### Calculated Poisson's ratio, Young's modulus and elastic constant C12 for crystals of space group P3m1

Here are Poisson's ratio, Young's modulus and elastic constant C12 for 12 crystals of space group P3m1. None of these are measured. They were calculated with r2SCAN in VASP.

| crystal | Poisson's ratio | Young's modulus (GPa) | C12 (GPa) |
|---|---|---|---|
| Cd2HgTeS2 | 0.372 | 40 | 41.86 |
| Ga3SbAs2 | 0.237 | 100 | 37.07 |
| GaAlN2 | 0.252 | 304 | 136.98 |
| ScAlInN3 | 0.249 | 330 | 139.67 |
| GaAlSb2 | 0.249 | 82 | 35.41 |
| AlB2PN2 | 0.237 | 343 | 171.83 |
| In3P2N | 0.311 | 90 | 54.36 |
| AlIn2Bi3 | 0.286 | 49 | 25.48 |
| Ga5InAs6 | 0.243 | 106 | 40.65 |
| GaAlP2 | 0.250 | 134 | 57.94 |
| Ga2InAs3 | 0.255 | 96 | 39.69 |
| GaAlAs2 | 0.248 | 114 | 49.20 |

The Young's modulus ranges from 40 GPa for Cd2HgTeS2 to 343 GPa for AlB2PN2. Sort the crystals by elastic constant C12. The Young's modulus then mostly rises along the list. So a higher elastic constant C12 tends to go with a higher Young's modulus. Cd2HgTeS2 and Ga3SbAs2 are one exception. The elastic constant C12 of Cd2HgTeS2 is higher (41.86 GPa against 37.07 GPa). But its Young's modulus is lower (40 GPa against 100 GPa). In3P2N and Ga5InAs6 are another exception. The elastic constant C12 of In3P2N is higher, 54.36 GPa against 40.65 GPa. Yet its Young's modulus is lower: 90 GPa against 106 GPa. Consider the 4 crystals that contain nitrogen. On average their Young's modulus is 267 GPa. The remaining crystals average 90 GPa.